### Crystals that contain aluminium: phonon-limited resistivity at 300 K, volume per atom, electron mean free path at 300 K and electron–phonon coupling constant

The calculations cover 7 crystals that contain aluminium. They were run with r2SCAN in the unnamed code. The table collects the resulting phonon-limited resistivity at 300 K, volume per atom, electron mean free path at 300 K and electron–phonon coupling constant.

| crystal | structure | resistivity from phonons at 300 K (μΩ cm) | volume per atom (Å³) | electron mean free path at 300 K (nm) | electron–phonon coupling λ |
|---|---|---|---|---|---|
| Al3Cu | I4/mmm | 4 | 14.72 | 14.5 | 0.416 |
| Ti3VAl2N2 | P3m1 | 33 | 12.66 | 5.3 | 0.371 |
| Sc3AlN | Pm-3m | 23 | 17.08 | 8.7 | 0.190 |
| Al2Ni | P2_1/m | 21 | 13.27 | 7.5 | 0.429 |
| Sc3Al3Ga2Ir | P-62m | 27 | 17.56 | 10.3 | 0.240 |
| Zr3Al3Cu2Pd | P-62m | 43 | 16.90 | 5.9 | 0.252 |
| V2Al | I4/mmm | 28 | 14.02 | 4.0 | 0.429 |

Look at the electron–phonon coupling constant and the volume per atom side by side. Where the electron–phonon coupling constant is larger, the volume per atom is mostly smaller. V2Al and Ti3VAl2N2 do not fit the tendency. V2Al has a larger electron–phonon coupling constant (0.429, against 0.371 for Ti3VAl2N2). Its volume per atom is larger all the same (14.02 Å³, against 12.66 Å³).